In this exercise we look at 12 crystals that contain fluorine. Their minimum direct gaps were calculated with G0W0@PBE, using VASP, and are listed in the table. Structures were not relaxed with the method used here but earlier, with LDA. The mean atomic mass follows from the chemical formula alone and did not need any calculation.

```json
[
  {"crystal": "KHF2 (I4/mcm)", "mean atomic mass (u)": 19.5, "minimum direct gap (eV)": 11.6},
  {"crystal": "KF (rock salt)", "mean atomic mass (u)": 29.0, "minimum direct gap (eV)": 10.3},
  {"crystal": "NaF (rock salt)", "mean atomic mass (u)": 21.0, "minimum direct gap (eV)": 11.1},
  {"crystal": "CaF2 (fluorite)", "mean atomic mass (u)": 26.0, "minimum direct gap (eV)": 11.2},
  {"crystal": "NaGaF4 (R-3m)", "mean atomic mass (u)": 28.1, "minimum direct gap (eV)": 8.8},
  {"crystal": "NaF (P6_3/mmc)", "mean atomic mass (u)": 21.0, "minimum direct gap (eV)": 10.1},
  {"crystal": "Cs2NaYF6 (Fm-3m)", "mean atomic mass (u)": 49.2, "minimum direct gap (eV)": 10.9},
  {"crystal": "NaInF4 (R-3m)", "mean atomic mass (u)": 35.6, "minimum direct gap (eV)": 8.2},
  {"crystal": "NaBrF (I4/mmm)", "mean atomic mass (u)": 40.6, "minimum direct gap (eV)": 3.8},
  {"crystal": "SnF2 (fluorite)", "mean atomic mass (u)": 52.2, "minimum direct gap (eV)": 5.0},
  {"crystal": "RbF (rock salt)", "mean atomic mass (u)": 52.2, "minimum direct gap (eV)": 9.5},
  {"crystal": "LiF (rock salt)", "mean atomic mass (u)": 13.0, "minimum direct gap (eV)": 14.3}
]
```

At the top of the range of minimum direct gap is LiF with 14.3 eV. At the bottom is NaBrF with 3.8 eV. A larger minimum direct gap mostly goes with a lower mean atomic mass in this table.

Against this tendency, Cs2NaYF6 has a larger minimum direct gap than NaGaF4 (10.9 eV against 8.8 eV) and still a higher mean atomic mass (49.2 u against 28.1 u). The minimum direct gap of NaF (rock salt) (11.1 eV) is close to that of Cs2NaYF6 (10.9 eV). Their mean atomic mass, however, differs clearly: 21.0 u for NaF (rock salt), 49.2 u for Cs2NaYF6. For LiF 14.3 eV, NaF (rock salt) 11.1 eV, KF 10.3 eV, RbF 9.5 eV, where a single element moves down its group, the minimum direct gap falls every time.